For 13 crystals of space group R3, the band gaps were calculated with rSCAN using VASP. The results are collected in the following table. The atomic positions and cell parameters were fixed at the result of a preceding relaxation with PBEsol. The mean atomic mass listed in the table is not a result of the calculations but follows directly from the chemical formula.

| crystal | mean atomic mass (u) | band gap (eV) |
|---|---|---|
| TaCr2AlSe6 | 78.6 | 0.0 |
| Al4NiPt3 | 94.0 | 0.0 |
| Li2WSnTe6 | 108.2 | 0.0 |
| AlFeBi2Se6 | 97.5 | 0.2 |
| Li2WSnSe6 | 79.0 | 0.3 |
| AlFeBi2S6 | 69.3 | 0.4 |
| Li2WSnS6 | 50.9 | 0.7 |
| In3SbO6 | 56.2 | 1.6 |
| AlFeBi2O6 | 59.7 | 1.7 |
| Na2TiMoO6 | 28.6 | 2.4 |
| NaLiNb2O6 | 31.2 | 3.6 |
| ScAl2InO6 | 31.0 | 4.1 |
| Al3GaO6 | 24.7 | 5.6 |

- The band gap decreases monotonically in the series Li2WSnS6 0.7 eV, Li2WSnSe6 0.3 eV, Li2WSnTe6 0.0 eV, where only one element varies, down a group of the periodic table.
- Crystals with a larger band gap tend to have a lower mean atomic mass, although the relation is not strict.
- The tendency does not hold for AlFeBi2Se6 and TaCr2AlSe6: with 0.2 eV the band gap of AlFeBi2Se6 is larger than the 0.0 eV of TaCr2AlSe6, while the mean atomic mass of AlFeBi2Se6, 97.5 u, is higher than that of TaCr2AlSe6, 78.6 u.
- Averaged over the 6 crystals that contain oxygen, the band gap is 3.2 eV. For the others, the average is 0.2 eV.